Density, band gap, Poisson's ratio and transverse speed of sound of crystals that contain iodine from calculation

We calculated the density, band gap, Poisson's ratio and transverse speed of sound of 16 crystals that contain iodine with PBEsol in GPAW, and the table collects the results.

<table>
<tr><th>crystal</th><th>density (g/cm³)</th><th>band gap (eV)</th><th>Poisson's ratio</th><th>transverse speed of sound (km/s)</th></tr>
<tr><td>Tl3IBr2 (P-6m2)</td><td>6.8</td><td>1.5</td><td>0.368</td><td>0.9</td></tr>
<tr><td>AgAuI2 (R3m)</td><td>6.9</td><td>0.2</td><td>0.420</td><td>1.0</td></tr>
<tr><td>LiAuI2 (R3m)</td><td>5.9</td><td>0.6</td><td>0.392</td><td>1.0</td></tr>
<tr><td>Li2HgI4 (P-42m)</td><td>4.8</td><td>1.6</td><td>0.321</td><td>1.0</td></tr>
<tr><td>CsPbI2Cl (Pmmm)</td><td>5.0</td><td>2.2</td><td>0.350</td><td>1.1</td></tr>
<tr><td>Cs2TeI6 (Fm-3m)</td><td>4.9</td><td>1.1</td><td>0.281</td><td>1.1</td></tr>
<tr><td>Cs4I3Br (Pm-3m)</td><td>3.8</td><td>4.0</td><td>0.306</td><td>1.1</td></tr>
<tr><td>Cs4IBr3 (Pm-3m)</td><td>3.8</td><td>4.1</td><td>0.303</td><td>1.2</td></tr>
<tr><td>CsSnI2Cl (Pmmm)</td><td>4.4</td><td>1.5</td><td>0.327</td><td>1.3</td></tr>
<tr><td>Co2IN (P-4m2)</td><td>7.0</td><td>0.0</td><td>0.444</td><td>1.3</td></tr>
<tr><td>CsGeI3 (R3m)</td><td>4.9</td><td>0.4</td><td>0.263</td><td>1.4</td></tr>
<tr><td>CsCdI3 (cubic perovskite)</td><td>5.1</td><td>0.0</td><td>0.302</td><td>1.4</td></tr>
<tr><td>CsGeI2Cl (Pmmm)</td><td>4.5</td><td>1.7</td><td>0.276</td><td>1.6</td></tr>
<tr><td>RbGeI3 (cubic perovskite)</td><td>4.5</td><td>0.3</td><td>0.266</td><td>1.6</td></tr>
<tr><td>CsGeI2F (P4/mmm)</td><td>4.9</td><td>0.5</td><td>0.273</td><td>1.8</td></tr>
<tr><td>FePI (Pmn2_1)</td><td>6.7</td><td>0.3</td><td>0.229</td><td>3.2</td></tr>
</table>

- Of all entries, Co2IN has the highest Poisson's ratio (0.444) and FePI has the lowest (0.229).
- Crystals with a higher Poisson's ratio mostly have a lower transverse speed of sound.
- Co2IN and Li2HgI4 go against this tendency: Co2IN has the higher Poisson's ratio (0.444 against 0.321), yet its transverse speed of sound, 1.3 km/s, is higher than that of Li2HgI4, 1.0 km/s.
- Replacing one element by the next one down its group raises the Poisson's ratio each time: CsGeI2Cl 0.276, CsSnI2Cl 0.327, CsPbI2Cl 0.350.

These results say nothing about whether each crystal can be made. Several exist only as calculated structures.